## A table of density of states near the Fermi level and substitution energy for point defects in crystals that contain copper

The table below lists the density of states near the Fermi level and substitution energy of 10 point defects in crystals that contain copper, all calculated with PBEsol in the unnamed plane-wave code.

```
crystal     crystal structure                            defect  DOS within 0.4 eV of the Fermi level (states/eV per atom)  substitution energy (eV)
Co2CuS4                spinel        Ag-doped, cell of 28 atoms                                                        0.5                      0.80
Cu3Pt              Cu3Au type        Ag-doped, cell of 32 atoms                                                        0.4                      0.63
Ca2CuO3                  Immm        Li-doped, cell of 30 atoms                                                        0.1                     −1.62
AlCu                     C2/m        Hg-doped, cell of 30 atoms                                                        0.2                      0.64
BaCu2As2               I4/mmm        Al-doped, cell of 25 atoms                                                        0.4                     −0.57
CoCuSn4                P4/mmm        Ni-doped, cell of 24 atoms                                                        0.5                     −0.71
Ni3Cu3Sn2                Pmm2        Pt-doped, cell of 32 atoms                                                        0.5                     −0.58
CuSn                NiAs type        Ga-doped, cell of 32 atoms                                                        0.3                      0.12
Ni4CuAuSn2               R-3m        Cd-doped, cell of 32 atoms                                                        0.6                      0.70
Ca2CuBr2O2                  –  S-doped, sheet, cell of 28 atoms                                                        0.2                      1.82
```

S-doped Ca2CuBr2O2 stands out with the highest substitution energy in the table (1.82 eV), while the lowest substitution energy belongs to Li-doped Ca2CuO3 (−1.62 eV). In this table the substitution energy and the density of states near the Fermi level show no clear relation to each other.